**Results for crystals of space group I4mm: density, shear modulus and bulk modulus**

For 11 crystals of space group I4mm, the density, shear modulus and bulk modulus were calculated with PET-MAD-S 1.6, using UPET, and the results are collected in the table. Unlike the other columns, the mean atomic mass needs no calculation. It is fixed by the chemical formula.

| crystal | mean atomic mass (u) | density (g/cm³) | shear modulus (GPa) | bulk modulus (GPa) |
|---|---|---|---|---|
| AlGaInN3 | 42 | 6.452 | 103.3 | 192.0 |
| Mg5TeSe2S2 | 47 | 3.756 | 37.7 | 55.9 |
| AlGaInP3 | 51 | 4.347 | 45.6 | 81.4 |
| Zr2Nb3C2N3 | 53 | 7.520 | 133.2 | 235.8 |
| Na4MgTe2BrCl | 54 | 3.411 | 15.5 | 26.0 |
| HfTiNbN3 | 60 | 9.253 | 127.7 | 234.6 |
| Ti3Cu4W | 73 | 8.647 | 54.6 | 151.2 |
| AlGaInAs3 | 73 | 5.584 | 37.6 | 70.5 |
| AlGaInSb3 | 96 | 5.929 | 26.2 | 53.4 |
| TiCu4W3 | 107 | 12.642 | 63.7 | 178.1 |
| Zn2InCd3Pt2 | 122 | 11.463 | 21.6 | 100.7 |

As a rule, where the shear modulus is higher, the bulk modulus is higher too. Compare Mg5TeSe2S2 with Zn2InCd3Pt2: although Mg5TeSe2S2 has the higher shear modulus, 37.7 GPa as opposed to 21.6 GPa, its bulk modulus (55.9 GPa) is lower than that of Zn2InCd3Pt2 (100.7 GPa). If only the 3 crystals that contain nitrogen are taken, the mean bulk modulus is 220.8 GPa. For the crystals that remain it is 89.7 GPa.